We calculate the density of states near the Fermi level and lattice parameter a of 9 crystals of space group Pm-3m that contain nitrogen. We use LDA and run the calculations in VASP. The table below shows the results. We list the mean atomic mass for comparison. It comes from the formula, not from the calculations.

```
crystal,mean atomic mass (u),DOS within 0.2 eV of the Fermi level (states/eV per atom),a (Å)
ZrIn3N4,61.46,0.26,4.63
Mg3GaN,31.33,0.29,4.21
Zr3InN4,55.57,0.30,4.57
ZrHf3N4,85.34,0.30,4.48
GaCu3N,54.87,0.36,3.88
Mn3GaN,49.71,0.71,3.69
Y3CdN,78.63,0.78,4.72
Mn3NiN,47.50,1.16,3.63
Ni4N,49.76,1.55,3.64
```

Y3CdN has the largest lattice parameter a in the table, at 4.72 Å. Mn3NiN has the smallest, at 3.63 Å. The table shows a trend. The lattice parameter a is usually larger in crystals whose mean atomic mass is higher. An exception is Ni4N against Mg3GaN: Ni4N has the higher mean atomic mass of the two (49.76 u against 31.33 u), yet its lattice parameter a of 3.64 Å is smaller than that of Mg3GaN (4.21 Å). We see the same break with ZrHf3N4 and ZrIn3N4. For ZrHf3N4, the mean atomic mass is 85.34 u and the lattice parameter a is 4.48 Å. For ZrIn3N4, the mean atomic mass is 61.46 u and the lattice parameter a is 4.63 Å. So ZrHf3N4 has the higher mean atomic mass, yet its lattice parameter a is smaller. The mean lattice parameter a is 4.56 Å for the 3 crystals that contain zirconium and 3.96 Å for all others.